The table lists the maximum gap near the Fermi level and outward shift of the neighbours of 14 sulfur vacancies, calculated with PBE+D3(BJ) in GPAW.

| crystal | crystal structure | defect | max. gap near the Fermi level (eV) | mean outward shift of neighbours (Å) |
|---|---|---|---|---|
| MoS2 | P6_3/mmc | S vacancy, cell of 23 atoms | 0.2 | -0.027 |
| WMo3Se2S6 | P3m1 | S vacancy (site 4 of 6), cell of 35 atoms | 0.3 | -0.005 |
| WSeS | P-3m1 | S vacancy (site 2 of 2), cell of 35 atoms | 0.3 | -0.025 |
| WMoSe2S2 | P3m1 | S vacancy (site 2 of 4), cell of 35 atoms | 0.3 | 0.007 |
| WMoTe2S2 | P3m1 | S vacancy (next to 3 W), cell of 23 atoms | 0.4 | -0.070 |
| WS2 | P6_3/mmc | S vacancy, cell of 23 atoms | 0.4 | -0.043 |
| W4SeS7 | P3m1 | S vacancy (site 5 of 7), cell of 47 atoms | 0.4 | -0.046 |
| In4Se3S | P3m1 | S vacancy, cell of 31 atoms | 0.4 | -0.239 |
| Ga3InSe2S2 | P3m1 | S vacancy (next to 3 In), cell of 31 atoms | 0.5 | -0.236 |
| GaS | P6_3/mmc | S vacancy, +0.8% biaxial strain in the (0001) plane, cell of 31 atoms | 0.5 | -0.176 |
| Sn3SeS5 | P3m1 | S vacancy (site 1 of 5), cell of 35 atoms | 0.6 | 0.011 |
| HfSnS4 | P3m1 | S vacancy (site 1 of 4), cell of 23 atoms | 0.6 | 0.004 |
| Al4SeS3 | P3m1 | S vacancy (site 1 of 3), cell of 31 atoms | 0.8 | -0.203 |
| HfSeS | P3m1 | S vacancy, cell of 26 atoms | 0.9 | 0.315 |

The S vacancy in HfSeS has the largest outward shift of the neighbours in the table, 0.315 Å, and the S vacancy in In4Se3S the smallest outward shift of the neighbours, -0.239 Å. There is no clear link between maximum gap near the Fermi level and outward shift of the neighbours here.